# A table of electron–phonon coupling constant and mean nearest-neighbour distance for crystals of space group Fm-3m

Consider the 6 crystals of space group Fm-3m in the table below, whose electron–phonon coupling constant and mean nearest-neighbour distance have been obtained from r2SCAN calculations run in the unnamed plane-wave code.

| crystal | electron–phonon coupling λ | mean nearest-neighbour distance (Å) |
|---|---|---|
| Ta3Nb | 1.1 | 2.862 |
| Ta3Mo | 0.7 | 2.822 |
| TiW3 | 0.4 | 2.736 |
| W3Mo | 0.3 | 2.740 |
| Ta3Ru | 0.3 | 2.784 |
| VW3 | 0.2 | 2.704 |

Of all the crystals in the table, Ta3Nb has the largest mean nearest-neighbour distance, 2.862 Å, and VW3 the smallest, 2.704 Å. The electron–phonon coupling constant and the mean nearest-neighbour distance tend to rise together: where the electron–phonon coupling constant is larger, the mean nearest-neighbour distance is usually larger too. One exception is TiW3 compared with Ta3Ru. Its electron–phonon coupling constant of 0.4 exceeds the 0.3 of Ta3Ru, while its mean nearest-neighbour distance of 2.736 Å is smaller than the 2.784 Å of Ta3Ru.